I ran r2SCAN+rVV10 calculations in VASP for 10 crystals that contain oxygen, and the table collects the resulting density and volume per atom. Unlike the other values, the mean atomic mass comes straight from the chemical formula.

```
crystal            structure  density (g/cm³)  volume per atom (Å³)  mean atomic mass (u)
SbO                    Pm-3m            7.007                16.323                    69
Ag2O            antifluorite            8.413                15.247                    77
BaNbO3      cubic perovskite            6.575                14.054                    56
PtGeO2                  P4mm            9.008                13.813                    75
Li2O                   Pn-3m            1.400                11.810                    10
BaAl2PbO6             P4/mmm            7.474                10.986                    49
ZrHfTiGeO8              P222            6.990                10.258                    43
NiO                   P4/nmm            6.061                10.232                    37
NaVO2                   C2/m            4.331                10.154                    26
WO2                 fluorite           12.145                 9.837                    72
```

I see a general tendency for the mean atomic mass to be higher when the density is higher. It is a tendency, not a law. The tendency does not hold for WO2 compared with Ag2O. Although the density of WO2 is higher (12.145 g/cm³ against 8.413 g/cm³), its mean atomic mass, 72 u, is lower than the 77 u of Ag2O. The atoms of Ag2O are heavier on average, yet it is less dense than WO2. The reason is that they take up more room: 15.247 Å³ per atom against 9.837 Å³. Density is the mean atomic mass divided by the volume per atom, so the extra volume more than cancels the extra mass. The highest density in the table belongs to WO2, at 12.145 g/cm³, and the lowest to Li2O, at 1.400 g/cm³.